Listed are 17 point defects in crystals that contain germanium. For each, distance to the site's neighbours and change in volume per atom were calculated with MACE-MPA-0, using MACE.

```
crystal     crystal structure                                                             defect  mean distance to neighbours (Å)  change in volume (%)
Ti2SiGe                  Pmmm                                                             25% Sb                            2.906                 3.512
Ti3VSi2Ge2               Pmmm                  12.5% Al, −1.6% biaxial strain in the (001) plane                            2.748                 0.376
W4Si7Ge                    Pm                                                           14.3% In                            2.738                 4.632
Si2GeSn                 P-4m2  Sb-doped, +2% biaxial strain in the (001) plane, cell of 32 atoms                            2.642                −0.097
CdGeP2                  I-42d                                                           12.5% In                            2.601                 0.387
Si5Ge6Sn                 P3m1                                         As-doped, cell of 48 atoms                            2.489                −0.053
Si5Ge7                   P3m1                                                           3.57% As                            2.484                −0.214
Ge7Pb                    P3m1                                          P-doped, cell of 32 atoms                            2.447                −0.678
ZnAg2GeSe4                I-4                                         Ga-doped, cell of 40 atoms                            2.447                 0.081
ZnCu2GeSe4              I-42m                                         Al-doped, cell of 32 atoms                            2.422                −0.287
SiGe5N8                   I-4                                                            6.25% S                            2.235                 4.750
Si3Ge3N8                 R-3m                                          S-doped, cell of 28 atoms                            2.179                 5.560
Mg2GeSnO6                  R3                                         Bi-doped, cell of 40 atoms                            2.169                 1.132
Si2GeN4                   R3m                                          S-doped, cell of 28 atoms                            2.156                 5.138
Si3GeO8                  Immm                                         Ga-doped, cell of 36 atoms                            1.941                 1.646
SiGe3O8                  Pmmm                                         Ga-doped, cell of 36 atoms                            1.939                 0.139
CdGeN2                   P3m1                     25% Al, +1% biaxial strain in the (0001) plane                            1.824                −0.510
```

The values of distance to the site's neighbours give no clear indication of change in volume per atom here. Distance to the site's neighbours is almost equal for Ti3VSi2Ge2 with 12.5% Al (2.748 Å) and W4Si7Ge with 14.3% In (2.738 Å), whereas change in volume per atom is 0.376 % and 4.632 % respectively.

The 4 crystals that contain nitrogen have a mean change in volume per atom of 3.734 %. For the others, the mean is 0.814 %. Change in volume per atom ranges from −0.678 % for P-doped Ge7Pb to 5.560 % for S-doped Si3Ge3N8.